Fluorine-doped crystals compared by substitution energy and maximum gap near the Fermi level

Calculated values of substitution energy and maximum gap near the Fermi level are tabulated for 8 fluorine-doped crystals. The method is PBEsol and the program VASP.

| crystal | crystal structure | defect | substitution energy (eV) | max. gap near the Fermi level (eV) |
|---|---|---|---|---|
| BaTi2PbO6 | I4mm | F-doped, cell of 40 atoms | -0.36 | 1.97 |
| TiO2 | P4_2/mnm | F-doped, −1.2% biaxial strain in the (001) plane, cell of 24 atoms | -0.35 | 2.12 |
| MgZn6CdO8 | Cm | F-doped, cell of 32 atoms | -0.07 | 0.68 |
| SnSiO4 | P2_1 | F-doped, cell of 24 atoms | 1.28 | 2.71 |
| ThO2 | I4/mmm | F-doped, −2% biaxial strain in the (001) plane, cell of 24 atoms | 1.70 | 4.16 |
| Mg7ZnO8 | P2/m | F-doped, cell of 32 atoms | 2.24 | 3.20 |
| Al3GaO6 | R3 | F-doped, cell of 40 atoms | 2.72 | 4.14 |
| Al2O3 | R-3c | F-doped, cell of 40 atoms | 4.17 | 5.48 |

The maximum gap near the Fermi level and the substitution energy tend to rise together. F-doped BaTi2PbO6 and F-doped MgZn6CdO8 go against this: F-doped BaTi2PbO6 has the larger maximum gap near the Fermi level (1.97 eV against 0.68 eV), yet its substitution energy is lower (-0.36 eV against -0.07 eV). Defect energies here are for neutral defects, with atoms exchanged with the pure elements.